### Table of Fermi velocity and density of states near the Fermi level for crystals that contain tantalum

This table holds calculated values for 12 crystals that contain tantalum. It gives their Fermi velocity and density of states near the Fermi level. LAK in VASP was used. Relaxation of the structures was done earlier, with r2SCAN. Note on the mean atomic mass: it is taken from the formula. It was not calculated.

<table>
<tr><th>crystal</th><th>structure</th><th>mean Fermi velocity (×10⁵ m/s)</th><th>DOS within 0.2 eV of the Fermi level (states/eV per atom)</th><th>mean atomic mass (u)</th></tr>
<tr><td>TaNbCN</td><td>P4/mmm</td><td>8.769</td><td>0.382</td><td>75</td></tr>
<tr><td>Ta2SiGe</td><td>Immm</td><td>7.435</td><td>0.413</td><td>116</td></tr>
<tr><td>Ta2AlGe</td><td>Immm</td><td>6.267</td><td>0.389</td><td>115</td></tr>
<tr><td>ZrTaSi2</td><td>Pmmm</td><td>6.265</td><td>0.464</td><td>82</td></tr>
<tr><td>TaPd2</td><td>Immm</td><td>5.400</td><td>0.547</td><td>131</td></tr>
<tr><td>Ta2F</td><td>Fmmm</td><td>5.376</td><td>0.538</td><td>127</td></tr>
<tr><td>TaPtIrW</td><td>Pmm2</td><td>4.327</td><td>0.618</td><td>188</td></tr>
<tr><td>LuTaZnPt</td><td>P4mm</td><td>4.124</td><td>0.613</td><td>154</td></tr>
<tr><td>Ta2Cl</td><td>C2/m</td><td>4.101</td><td>0.654</td><td>132</td></tr>
<tr><td>Ta2Br</td><td>C2/m</td><td>3.929</td><td>0.713</td><td>147</td></tr>
<tr><td>TaAs</td><td>wurtzite</td><td>3.734</td><td>1.171</td><td>128</td></tr>
<tr><td>TaAlCN</td><td>P3m1</td><td>2.761</td><td>0.410</td><td>58</td></tr>
</table>

Crystals with a higher Fermi velocity mostly have a lower density of states near the Fermi level. TaPtIrW is an exception. Its Fermi velocity is higher than that of TaAlCN (4.327 ×10⁵ m/s against 2.761 ×10⁵ m/s). But its density of states near the Fermi level is higher: 0.618 states/eV per atom against 0.410 states/eV per atom. The largest value of the Fermi velocity is 8.769 ×10⁵ m/s, for TaNbCN. The smallest is 2.761 ×10⁵ m/s, for TaAlCN.